Here are density of states near the Fermi level and substitution energy for 11 point defects in crystals that contain tellurium. The calculations used PBEsol and were carried out in VASP.

```
crystal     crystal structure                      defect  DOS within 0.4 eV of the Fermi level (states/eV per atom)  substitution energy (eV)
Cd2SnTeSe2               P3m1  As-doped, cell of 24 atoms                                                        0.2                      0.91
PtTeSe                     Cm  Br-doped, cell of 27 atoms                                                        0.4                      0.48
PdPtTe4                  P2/m  Co-doped, cell of 24 atoms                                                        0.4                      0.47
Ir3Te4Se4                 P-1   S-doped, cell of 33 atoms                                                        0.3                      0.14
InCuTeS                   R3m  Cd-doped, cell of 28 atoms                                                        0.3                     -0.06
In3SbTe2                 Immm  Se-doped, cell of 30 atoms                                                        0.3                     -0.27
GeSb2Te4                 R-3m  Br-doped, cell of 28 atoms                                                        0.5                     -0.30
Sb2Te3                   C2/m  Cd-doped, cell of 30 atoms                                                        0.5                     -0.42
Sc6NiTe2                P-62m  Se-doped, cell of 27 atoms                                                        1.1                     -0.48
Sb3Te2                   R-3m   I-doped, cell of 65 atoms                                                        0.5                     -0.54
MnTe                     Cmcm   S-doped, cell of 32 atoms                                                        0.7                     -0.72
```

A higher density of states near the Fermi level tends to go with a lower substitution energy. Br-doped PtTeSe and Cd-doped InCuTeS run against this tendency. The density of states near the Fermi level of Br-doped PtTeSe is higher, at 0.4 states/eV per atom against 0.3 states/eV per atom. Yet its substitution energy is higher, at 0.48 eV against -0.06 eV. The mean substitution energy is 0.51 eV for the 3 crystals that contain selenium. For the remaining crystals it is -0.29 eV. The defects carry no charge. Atoms added or removed are taken from or given to the pure elements.